# A table of volume per atom and density for crystals of space group Pmm2

For 8 crystals of space group Pmm2, the volume per atom and density were calculated with PBEsol in the unnamed code, and the table gathers the results. The mean atomic mass column is read off the formula, not computed in the runs.

| crystal | volume per atom (Å³) | density (g/cm³) | mean atomic mass (u) |
|---|---|---|---|
| SrRu3 | 16.7 | 9.73 | 97.7 |
| BaTe | 36.0 | 6.11 | 132.5 |
| BaS | 27.2 | 5.18 | 84.7 |
| IrAs | 16.5 | 13.45 | 133.6 |
| TiAl3 | 15.9 | 3.37 | 32.2 |
| Zr6O11 | 11.6 | 6.07 | 42.5 |
| HfRu3 | 14.9 | 13.45 | 120.4 |
| Lu3Si | 21.9 | 10.47 | 138.2 |

In most rows, mean atomic mass and density move together: a higher mean atomic mass usually comes with a higher density. Lu3Si and HfRu3 do not fit the pattern. The mean atomic mass of Lu3Si, 138.2 u, is higher than that of HfRu3, 120.4 u, but its density is lower: 10.47 g/cm³ versus 13.45 g/cm³. Density is mean atomic mass over volume per atom. For Lu3Si the volume term wins: its atoms take up 21.9 Å³ each against 14.9 Å³ for HfRu3, which more than offsets their greater mass and makes it the less dense of the two. Compare BaTe and IrAs: nearly equal in mean atomic mass (132.5 u and 133.6 u), they differ clearly in density (6.11 g/cm³ and 13.45 g/cm³).